## Calculated density, mean nearest-neighbour distance and formation energy of crystals of space group P6/mmm that contain zinc

This entry covers 11 crystals of space group P6/mmm that contain zinc. Their density, mean nearest-neighbour distance and formation energy were calculated with MACE-MPA-0, using MACE.

| crystal | density (g/cm³) | mean nearest-neighbour distance (Å) | formation energy (eV/atom) |
|---|---|---|---|
| ThZn2 | 9.417 | 2.82 | -0.283 |
| ErZn5 | 8.241 | 2.66 | -0.270 |
| CeZn5 | 7.287 | 2.71 | -0.248 |
| YZn5 | 6.778 | 2.67 | -0.292 |
| ScZn5 | 6.447 | 2.63 | -0.211 |
| LaZn2 | 6.443 | 2.90 | -0.363 |
| CaZn10Cd | 6.411 | 2.70 | -0.065 |
| CaZn5 | 5.746 | 2.71 | -0.231 |
| LiZn3B | 4.912 | 2.32 | 0.238 |
| Cs2Zn3TeN2 | 4.251 | 2.47 | -0.166 |
| Cs2Zn3N2O | 3.579 | 2.44 | -0.054 |

Crystals with a higher formation energy mostly have a lower density. The tendency has exceptions. ErZn5 has a higher formation energy than LaZn2, at -0.270 eV/atom against -0.363 eV/atom. Yet its density is higher, at 8.241 g/cm³ against 6.443 g/cm³.